I ran PET-OMAD-S calculations in UPET 0.3.1 for 13 films with (11-20) faces that contain selenium. The table gives their mean nearest-neighbour distance and surface energy.

```json
[
  {"crystal": "Sc2SeC(11-20)", "crystal structure": "R3m", "film": "11.4 Å", "mean nearest-neighbour distance (Å)": 2.2539, "surface energy (J/m²)": -0.032},
  {"crystal": "ZnHgTeSe(11-20)", "crystal structure": "R3m", "film": "8.5 Å", "mean nearest-neighbour distance (Å)": 2.5310, "surface energy (J/m²)": 0.114},
  {"crystal": "Hg3Te2Se(11-20)", "crystal structure": "P3m1", "film": "4.5 Å", "mean nearest-neighbour distance (Å)": 2.6671, "surface energy (J/m²)": 0.129},
  {"crystal": "ZnHgSe2(11-20)", "crystal structure": "P3m1", "film": "8.3 Å", "mean nearest-neighbour distance (Å)": 2.4512, "surface energy (J/m²)": 0.192},
  {"crystal": "ZnSnTeSe(11-20)", "crystal structure": "R3m", "film": "10.2 Å", "mean nearest-neighbour distance (Å)": 2.5491, "surface energy (J/m²)": 0.261},
  {"crystal": "Zn4HgTe2Se3(11-20)", "crystal structure": "R3m", "film": "6.2 Å", "mean nearest-neighbour distance (Å)": 2.4787, "surface energy (J/m²)": 0.263},
  {"crystal": "CdPbTeSe(11-20)", "crystal structure": "R3m", "film": "6.4 Å", "mean nearest-neighbour distance (Å)": 2.7387, "surface energy (J/m²)": 0.294},
  {"crystal": "NaAuSe(11-20)", "crystal structure": "P6_3/mmc", "film": "6.6 Å", "mean nearest-neighbour distance (Å)": 2.6051, "surface energy (J/m²)": 0.301},
  {"crystal": "Zn4CdSeS4(11-20)", "crystal structure": "R3m", "film": "3.9 Å", "mean nearest-neighbour distance (Å)": 2.2757, "surface energy (J/m²)": 0.321},
  {"crystal": "MgZnSe2(11-20)", "crystal structure": "P3m1", "film": "10.2 Å", "mean nearest-neighbour distance (Å)": 2.4419, "surface energy (J/m²)": 0.373},
  {"crystal": "Cd5SeS4(11-20)", "crystal structure": "R3m", "film": "8.5 Å", "mean nearest-neighbour distance (Å)": 2.4820, "surface energy (J/m²)": 0.388},
  {"crystal": "GeSn2Te2Se(11-20)", "crystal structure": "P3m1", "film": "6.4 Å", "mean nearest-neighbour distance (Å)": 2.7380, "surface energy (J/m²)": 0.469},
  {"crystal": "NaAlSeS(11-20)", "crystal structure": "R3m", "film": "9.0 Å", "mean nearest-neighbour distance (Å)": 2.4558, "surface energy (J/m²)": 0.510}
]
```

Knowing the mean nearest-neighbour distance of a crystal here tells you little about its surface energy. Split the table by whether the crystals contain sulfur. The 3 that do average 0.406 J/m² in surface energy, the others 0.236 J/m².